Calculations with vdW-DF-cx in SIESTA 5.4.2 give the ionisation energy, electron affinity and band gap of 8 films with (11-20) faces, collected in the table below. The structures themselves come from an earlier relaxation with r2SCAN.

```
crystal             crystal structure             film  ionisation energy (eV)  electron affinity (eV)  band gap (eV)
Al2GaIn2As5(11-20)                R3m            4.1 Å                    5.31                   3.479           1.83
ScAl3N4(11-20)                   P3m1            8.0 Å                    4.86                   2.318           2.54
GaInP2(11-20)                    P3m1            4.0 Å                    5.50                   3.621           1.88
SiGeSn(11-20)                    P3m1  4.2 Å, H-capped                    4.92                   2.924           1.99
GaBN2(11-20)                     P3m1            8.6 Å                    5.21                   3.023           2.19
InP(11-20)                   wurtzite            6.3 Å                    5.47                   4.181           1.29
MgZnSeS(11-20)                    R3m            8.0 Å                    6.10                   3.285           2.81
Al4SbAs2P(11-20)                 P3m1            4.1 Å                    5.43                   3.550           1.88
```

As a rule, the electron affinity falls as the band gap rises in this table. The tendency has exceptions, among them MgZnSeS(11-20) and SiGeSn(11-20). Although the band gap of MgZnSeS(11-20) is larger, at 2.81 eV against 1.99 eV, its electron affinity is larger: 3.285 eV against 2.924 eV.